**Computed band gap and lattice parameter a across crystals of space group P3m1 that contain selenium**

Using VASP with optB88-vdW, the band gap and lattice parameter a were calculated for 10 crystals of space group P3m1 that contain selenium, and the table below gives the values.

<table>
<tr><th>crystal</th><th>band gap (eV)</th><th>a (Å)</th></tr>
<tr><td>ZnHgSe2</td><td>0.00</td><td>4.211</td></tr>
<tr><td>GeSeS</td><td>0.00</td><td>3.567</td></tr>
<tr><td>GaAuSe2</td><td>0.00</td><td>4.260</td></tr>
<tr><td>GeBi3SbSe7</td><td>0.24</td><td>4.145</td></tr>
<tr><td>Ge5SnTeSe5</td><td>0.50</td><td>4.087</td></tr>
<tr><td>ZrSeS</td><td>0.57</td><td>3.734</td></tr>
<tr><td>SiSeS</td><td>0.64</td><td>3.421</td></tr>
<tr><td>SnSeS</td><td>0.70</td><td>3.799</td></tr>
<tr><td>Mo2SeS3</td><td>0.74</td><td>3.224</td></tr>
<tr><td>W2SeS3</td><td>0.93</td><td>3.224</td></tr>
</table>

Along the series SiSeS 3.421 Å, GeSeS 3.567 Å, SnSeS 3.799 Å, in which one element moves down its group, the lattice parameter a rises at each step. Where the lattice parameter a is larger, the band gap is mostly smaller. Ge5SnTeSe5 and GeSeS run against this tendency: the lattice parameter a of Ge5SnTeSe5 is larger (4.087 Å against 3.567 Å), yet its band gap is larger (0.50 eV against 0.00 eV).